The table covers 10 crystals of space group Cm that contain tellurium. Each row gives effective electron mass, mean nearest-neighbour distance and effective hole mass as calculated with LDA, using CP2K 2026.2.

| crystal | electron mass (mₑ) | mean nearest-neighbour distance (Å) | hole mass (mₑ) |
|---|---|---|---|
| Mg3Hg2Te3S2 | 0.095 | 2.5949 | 0.48 |
| Mg3ZnTe4 | 0.141 | 2.6950 | 0.36 |
| Mg3Cd3Te5Se | 0.115 | 2.7210 | 0.30 |
| Zn4TeSeS2 | 0.124 | 2.3595 | 0.29 |
| Zn4Te3S | 0.119 | 2.4594 | 0.23 |
| Ga4TeSe2S | 0.121 | 2.4232 | 0.22 |
| ZnCd3Te4 | 0.065 | 2.7037 | 0.17 |
| Zn5HgTe6 | 0.069 | 2.6198 | 0.16 |
| Cd6Te5Se | 0.050 | 2.7342 | 0.14 |
| Cd5HgTe6 | 0.035 | 2.7934 | 0.09 |

Of all the crystals here, Cd5HgTe6 comes out with the largest mean nearest-neighbour distance (2.7934 Å), while Zn4TeSeS2 has the smallest (2.3595 Å). I see a tendency for the effective electron mass to be smaller in crystals whose mean nearest-neighbour distance is larger. Against this tendency, Mg3ZnTe4 has a larger mean nearest-neighbour distance than Zn4Te3S (2.6950 Å against 2.4594 Å) and yet a larger effective electron mass (0.141 mₑ against 0.119 mₑ). The mean nearest-neighbour distance hardly separates Mg3Cd3Te5Se (2.7210 Å) from Cd6Te5Se (2.7342 Å), while the effective electron mass does: 0.115 mₑ for Mg3Cd3Te5Se, 0.050 mₑ for Cd6Te5Se.